## Table of mean nearest-neighbour distance and surface energy, films with (101) faces

Listed here are 10 films with (101) faces together with their mean nearest-neighbour distance and surface energy, each calculated with PET-MAD-S 1.6 in UPET 0.3.1.

```
crystal,crystal structure,film,mean nearest-neighbour distance (Å),surface energy (J/m²)
Th2Cu(101),I4/mcm,8.9 Å,2.8671,1.30
Zr2Ir(101),I4/mcm,8.5 Å,2.6447,1.91
BaRu2As2(101),I4/mmm,3.9 Å,2.6079,1.37
ZnPd(101),P4/mmm,8.9 Å,2.5854,1.24
Ta2Co(101),I4/mcm,7.7 Å,2.4885,3.01
NiCu(101),P4/mmm,6.0 Å,2.4273,1.97
TlNi2S2(101),I4/mmm,3.6 Å,2.3215,0.40
V5S4(101),I4/m,5.9 Å,2.2987,1.56
ZnGa2S4(101),I-42m,13.9 Å,2.2471,0.63
TiO2(101),rutile,7.5 Å,1.8547,1.39
```

- The largest mean nearest-neighbour distance in the table belongs to Th2Cu(101), at 2.8671 Å. The smallest belongs to TiO2(101), at 1.8547 Å.
- No clear relation between the mean nearest-neighbour distance and the surface energy is apparent in this table.
- A similar mean nearest-neighbour distance does not imply a similar surface energy: TlNi2S2(101) (2.3215 Å) and V5S4(101) (2.2987 Å) have values of the surface energy of 0.40 J/m² and 1.56 J/m².